Mean nearest-neighbour distance, formation energy, minimum direct gap and density of crystals of space group R3m

For 15 crystals of space group R3m, mean nearest-neighbour distance, formation energy, minimum direct gap and density were calculated with PBEsol, using VASP.

```
crystal,mean nearest-neighbour distance (Å),formation energy (eV/atom),minimum direct gap (eV),density (g/cm³)
Cd4PbTe4Se,2.7883,-0.335,0.6,5.909
ZnCd4Te5,2.7551,-0.371,0.6,5.813
Zn3Cd2Se5,2.4789,-0.598,0.7,5.497
Zn4CdTe5,2.6422,-0.384,0.9,5.767
CaZn3O4,1.9903,-1.765,1.0,4.772
Mg4Cd3Se3S4,2.4940,-1.002,1.2,3.799
Y3AlInN5,2.3167,-1.266,1.4,6.236
Al2Ga2AsP3,2.3707,-0.456,1.4,3.589
MgPbSe2,2.6596,-0.713,1.6,5.116
Sc3GaInN5,2.2172,-1.222,1.7,5.819
NaSbSeO,2.5425,-0.908,1.8,5.221
MgSc2O4,2.0148,-3.300,3.3,3.499
HfGeO3,1.9950,-2.594,3.6,7.193
YAsO3,1.8887,-2.480,4.4,4.101
ScAlO3,1.9107,-3.354,4.4,3.843
```

- Split by whether they contain oxygen, the crystals give mean minimum direct gap values of 3.1 eV (6 crystals) and 1.1 eV (the rest).
- Crystals with a higher formation energy mostly have a smaller minimum direct gap.
- The trend fails for MgPbSe2 against CaZn3O4. Formation energy: -0.713 eV/atom and -1.765 eV/atom. Minimum direct gap: 1.6 eV and 1.0 eV. So MgPbSe2 has the higher formation energy, yet its minimum direct gap is larger.
- A further exception: NaSbSeO has a higher formation energy than Y3AlInN5, -0.908 eV/atom against -1.266 eV/atom, but its minimum direct gap is larger, 1.8 eV against 1.4 eV.

Not every crystal here is known to be makeable. Calculations of this kind cannot settle that, and some of these crystals exist only on paper.